Calculated band gap and density of crystals of space group I4/mmm that contain chlorine

The table reports band gap and density for 14 crystals of space group I4/mmm that contain chlorine. These values were not measured but calculated, with PBEsol in VASP.

\begin{tabular}{lrr}
\hline
crystal & band gap (eV) & density (g/cm³) \\
\hline
K2Na2H3Cl & 2.50 & 1.546 \\
Li3Cl2F & 6.05 & 2.161 \\
Rb3CrCl6 & 1.51 & 2.641 \\
Al2ClF5 & 4.56 & 2.849 \\
Li2SnBr4Cl2 & 1.38 & 3.422 \\
Cs2BaSnBr2Cl4 & 3.10 & 3.477 \\
Rb4PdPtCl8 & 1.55 & 3.479 \\
Cs4Li2GaInCl12 & 0.91 & 3.552 \\
Bi2Cl5F & 1.21 & 3.603 \\
Ca2CuCl2O2 & 0.00 & 3.746 \\
Ca3Cu2Cl2O4 & 0.00 & 4.108 \\
Ca2PdCl2O2 & 0.00 & 4.117 \\
Pr2MnN2Cl2 & 0.00 & 6.348 \\
Au3BrCl2 & 0.00 & 9.586 \\
\hline
\end{tabular}

Values of the density range from 1.546 g/cm³ for K2Na2H3Cl to 9.586 g/cm³ for Au3BrCl2. In most cases, the band gap is smaller where the density is higher. One deviation is seen for Cs2BaSnBr2Cl4 compared with Rb3CrCl6: the density is higher for Cs2BaSnBr2Cl4 (3.477 g/cm³) than for Rb3CrCl6 (2.641 g/cm³), whereas the band gap of Cs2BaSnBr2Cl4 (3.10 eV) is larger than that of Rb3CrCl6 (1.51 eV). Likewise, the density of Al2ClF5 is higher than that of K2Na2H3Cl (2.849 g/cm³ compared with 1.546 g/cm³), whereas its band gap is larger (4.56 eV against 2.50 eV). Averaged over the 3 crystals that contain bromine, the density is 5.495 g/cm³. For the other crystals, the average is 3.468 g/cm³.

Band gaps calculated with PBEsol are usually smaller than measured ones.